Listed here are 15 point defects in crystals that contain aluminium, each with its maximum shift of a host atom and defect formation energy as calculated in GPAW 26.7.0 at the PBEsol level.

| crystal | crystal structure | defect | max. shift of a host atom (Å) | defect formation energy (eV) |
|---|---|---|---|---|
| Al2AsP | R3m | Al vacancy (next to 1 As and 3 P), −1% biaxial strain in the (0001) plane, cell of 27 atoms | 0.356 | 4.85 |
| GaAl3As4 | P-43m | Al vacancy, cell of 31 atoms | 0.202 | 4.03 |
| Al3Ga2As5 | R3m | Al vacancy (site 3 of 3), cell of 29 atoms | 0.274 | 3.72 |
| ScAl2InN4 | P2/m | N vacancy (next to 3 Al, 1 In and 2 Sc), cell of 31 atoms | 0.285 | 3.46 |
| AlIn5As6 | P3m1 | In vacancy (site 4 of 5), cell of 35 atoms | 0.530 | 3.09 |
| Al3AsP2 | C222 | As-on-Al antisite (next to 2 As and 2 P), cell of 24 atoms | 0.138 | 2.38 |
| ScAl2InO6 | R3 | F interstitial, cell of 41 atoms | 1.131 | 1.75 |
| BaAl9Fe2 | P6/mmm | Fe vacancy, cell of 23 atoms | 0.095 | 1.53 |
| Al2Au | I4/mcm | Al-on-Au antisite, cell of 24 atoms | 0.165 | 0.98 |
| ScAlAsP | Pmn2_1 | P interstitial, cell of 33 atoms | 0.667 | 0.87 |
| Al | hcp | Al vacancy, cell of 47 atoms | 0.049 | 0.64 |
| Al5Cu | P-3m1 | Cu-on-Al antisite (site 3 of 3), cell of 24 atoms | 0.059 | −0.05 |
| Al5Ga3Te4Se4 | – | Al-on-Ga antisite (next to 1 Al and 3 Se), sheet, cell of 32 atoms | 0.070 | −0.13 |
| Nb6AlIn | Pm-3 | Nb-on-In antisite, cell of 32 atoms | 0.039 | −0.20 |
| Al5CuWMo | P4/mmm | Al-on-Cu antisite, cell of 32 atoms | 0.069 | −0.37 |

There is a general tendency for the defect formation energy to be higher in crystals whose maximum shift of a host atom is larger, with some exceptions. The tendency does not hold for the F interstitial in ScAl2InO6 and the Al vacancy in GaAl3As4. Although the maximum shift of a host atom of the F interstitial in ScAl2InO6 is larger (1.131 Å against 0.202 Å), its defect formation energy is lower than that of the Al vacancy in GaAl3As4 (1.75 eV against 4.03 eV). Of all the crystals in the table, the F interstitial in ScAl2InO6 has the largest maximum shift of a host atom at 1.131 Å, while the Nb-on-In antisite in Nb6AlIn has the smallest at 0.039 Å.

We consider only neutral defects, with energies taken for atoms exchanged with the pure elements.